The table below gives the transverse speed of sound and mean nearest-neighbour distance of 13 crystals of four elements. All values come from PBE+D3 calculations carried out in CP2K.

| crystal | transverse speed of sound (km/s) | mean nearest-neighbour distance (Å) |
|---|---|---|
| Li4ZnCdCl8 (F-43m) | 2.0 | 2.426 |
| Al3SbAsP (P3m1) | 3.3 | 2.461 |
| Al2Ga3Sb3P2 (Imm2) | 2.9 | 2.476 |
| Ga3In2As4P (R3m) | 2.6 | 2.484 |
| Al4Sb2AsP (Pm) | 3.1 | 2.485 |
| AlInAsP (P3m1) | 2.8 | 2.488 |
| Cd2Hg2SeS3 (P3m1) | 1.5 | 2.571 |
| Cd3TeSeS (P3m1) | 1.5 | 2.625 |
| AlIn3SbAs3 (P3m1) | 2.2 | 2.647 |
| BaLi4Se2I2 (P4/mmm) | 1.7 | 2.747 |
| NaLaPI (P4/mmm) | 2.5 | 3.003 |
| Sr2Zn4InTl (R-3m) | 1.5 | 3.086 |
| CsRb3Br2Cl2 (I4/mmm) | 1.4 | 3.468 |

On the whole, the mean nearest-neighbour distance falls as the transverse speed of sound rises, although the trend admits exceptions. One exception concerns Al4Sb2AsP and Li4ZnCdCl8: Al4Sb2AsP has the higher transverse speed of sound, 3.1 km/s compared with 2.0 km/s, but its mean nearest-neighbour distance, 2.485 Å, is larger than the 2.426 Å of Li4ZnCdCl8. Among these crystals, Al3SbAsP has the highest transverse speed of sound, 3.3 km/s, and CsRb3Br2Cl2 the lowest, 1.4 km/s.